## Layer spacing and mean nearest-neighbour distance, sheets that contain selenium

For 6 sheets that contain selenium, layer spacing and mean nearest-neighbour distance as calculated with PBE+D3(BJ) using GPAW.

```
crystal                       form  layer spacing (Å)  mean nearest-neighbour distance (Å)
GeSeS      turned 180°, Se over Se               5.80                                 2.48
Zr2TeSeS2                 2 layers               6.13                                 2.63
TaSe2      turned 180°, Se over Ta               6.37                                 2.60
GaInSeS    turned 180°, Se over In               8.07                                 2.51
GaTlTeSe                  4 layers               8.18                                 2.67
BiSbTe2Se  turned 180°, Te over Se              10.05                                 3.01
```

Mean nearest-neighbour distance ranges from 2.48 Å for GeSeS to 3.01 Å for BiSbTe2Se. Mostly, a crystal with a larger layer spacing also has a larger mean nearest-neighbour distance. An exception is GaInSeS: its layer spacing is larger than that of Zr2TeSeS2 (8.07 Å against 6.13 Å), yet its mean nearest-neighbour distance is smaller (2.51 Å against 2.63 Å).